The following table gives calculated band gap, estimated Vickers hardness, Grüneisen parameter and entropy at 298 K for 6 crystals of space group P-43m. The calculations used PBEsol as implemented in Quantum ESPRESSO 7.5.

```
crystal	band gap (eV)	estimated Vickers hardness (GPa)	Grüneisen parameter at 300 K	entropy at 298 K (J/(K·mol of atoms))
AlB3N4	3.44	36.8	0.95	5.58
Ga4SbAs3	0.00	5.8	0.76	34.60
Ga4As3P	0.73	6.8	0.74	31.30
Al4As3N	0.00	6.9	0.59	24.54
Al3BP4	1.00	8.8	0.57	18.73
Al4SbP3	0.46	6.1	0.50	24.36
```

On the whole, the entropy at 298 K falls as the band gap rises, though the trend admits exceptions. Ga4As3P has a larger band gap than Al4As3N (0.73 eV against 0.00 eV), yet its entropy at 298 K is higher, at 31.30 J/(K·mol of atoms) against 24.54 J/(K·mol of atoms). The mean band gap is 0.24 eV for the 3 crystals that contain arsenic and 1.63 eV for all other crystals in the table.

PBEsol typically underestimates band gaps relative to measurement.